# Calculated ionisation energy and band gap of films with (001) faces

The table below lists the ionisation energy and band gap of 17 films with (001) faces. All values were calculated with HSE06 in Quantum ESPRESSO. All calculations used structures that had been relaxed beforehand with PBEsol.

\begin{tabular}{lrrrr}
\hline
crystal & crystal structure & film & ionisation energy (eV) & band gap (eV) \\
\hline
NaSi2(001) & P4\_132 & 6.4 Å & 4.37 & 0.589 \\
LuN(001) & rock salt & 14.1 Å & 3.81 & 1.084 \\
Cu4Ag2S3(001) & – & 8 Å, Ag at the surface & 4.24 & 1.580 \\
Li2Cu4S3(001) & – & 8 Å, Li at the surface & 3.75 & 1.588 \\
Cu4Au2S3(001) & – & 8 Å, Au at the surface & 5.12 & 1.912 \\
CsKH2(001) & – & 11 Å, Cs at the surface & 2.55 & 1.962 \\
Ti3S2O4(001) & – & 7 Å, S at the surface & 7.55 & 2.029 \\
Cu2S(001) & – & 8 Å, Cu at the surface & 5.24 & 2.141 \\
CsI3(001) & Pnma & 10.1 Å & 6.48 & 2.721 \\
RbKH2(001) & – & 11 Å, Rb at the surface & 3.83 & 3.199 \\
CaS(001) & rock salt & 14.1 Å & 5.44 & 3.453 \\
Hf2Ti3O10(001) & – & 7 Å, Hf at the surface & 5.50 & 3.670 \\
SrH2(001) & – & 14 Å, H at the surface & 4.81 & 3.844 \\
Sr4H7Br(001) & – & 14 Å, Br at the surface & 6.60 & 4.320 \\
CsBr(001) & rock salt & 3.6 Å & 6.25 & 5.086 \\
RbBr(001) & rock salt & 13.6 Å & 6.61 & 5.346 \\
CsCl(001) & rock salt & 10.3 Å & 6.67 & 5.823 \\
\hline
\end{tabular}

In most cases, a larger band gap goes together with a higher ionisation energy. One exception: SrH2(001) has a larger band gap than Ti3S2O4(001) (3.844 eV against 2.029 eV), while the ionisation energy of SrH2(001) is lower (4.81 eV against 7.55 eV). Splitting the table by whether the crystals contain bromine gives 3 crystals with a mean band gap of 4.917 eV, and a mean of 2.542 eV for the rest.